# Defect formation energy and maximum shift of a host atom for a set of point defects in crystals that contain zirconium

SevenNet 0.13.0 calculations at the SevenNet-l3i5 level gave the defect formation energy and maximum shift of a host atom of 12 point defects in crystals that contain zirconium shown in the table.

```
crystal     crystal structure                                                                    defect  defect formation energy (eV)  max. shift of a host atom (Å)
MgZrHf2                  Pmm2                         Zr-on-Hf antisite (site 3 of 4), cell of 24 atoms                           0.0                           0.02
ZrHfSe4                     –                                Zr-on-Hf antisite, sheet, cell of 36 atoms                           0.1                           0.02
Zr2HfTiO8                 I-4                         Hf-on-Zr antisite (8-fold site), cell of 24 atoms                          -0.5                           0.03
ZrMn2             cubic Laves                                       Mn-on-Zr antisite, cell of 24 atoms                           2.0                           0.09
Zr2Hf2TiN5                R3m                                          H interstitial, cell of 41 atoms                           1.2                           0.15
ZrSO                   P4/nmm                                         Li interstitial, cell of 25 atoms                           1.0                           0.16
Zr2HfSiO8                 I-4                                 O vacancy (3-fold site), cell of 23 atoms                           6.3                           0.18
ZrTi2N3                I4/mmm                                              Ti vacancy, cell of 29 atoms                           3.0                           0.20
ZrTi3Si8                   Cm                                Si vacancy (site 1 of 6), cell of 23 atoms                           1.0                           0.23
ZrSi4GeN8                 I-4                                N vacancy (next to 2 Si), cell of 27 atoms                           3.6                           0.33
Zr                        fcc                                         Zr interstitial, cell of 28 atoms                           3.8                           0.35
ZrO2                     Ccce  Kr interstitial, +2% biaxial strain in the (110) plane, cell of 25 atoms                           9.1                           2.00
```

- A larger maximum shift of a host atom usually goes together with a higher defect formation energy in this table.
- The trend is broken by the Si vacancy in ZrTi3Si8 and the Mn-on-Zr antisite in ZrMn2. With 0.23 Å, the Si vacancy in ZrTi3Si8 has a larger maximum shift of a host atom than the Mn-on-Zr antisite in ZrMn2 with 0.09 Å, but the defect formation energy of the Si vacancy in ZrTi3Si8 (1.0 eV) is lower than that of the Mn-on-Zr antisite in ZrMn2 (2.0 eV).
- The same kind of exception occurs for the N vacancy in ZrSi4GeN8 and the O vacancy in Zr2HfSiO8. Although the N vacancy in ZrSi4GeN8 has the larger maximum shift of a host atom of the two (0.33 Å against 0.18 Å), its defect formation energy is lower: 3.6 eV against 6.3 eV.

The energies listed are for neutral defects, where atoms are exchanged with the pure elements.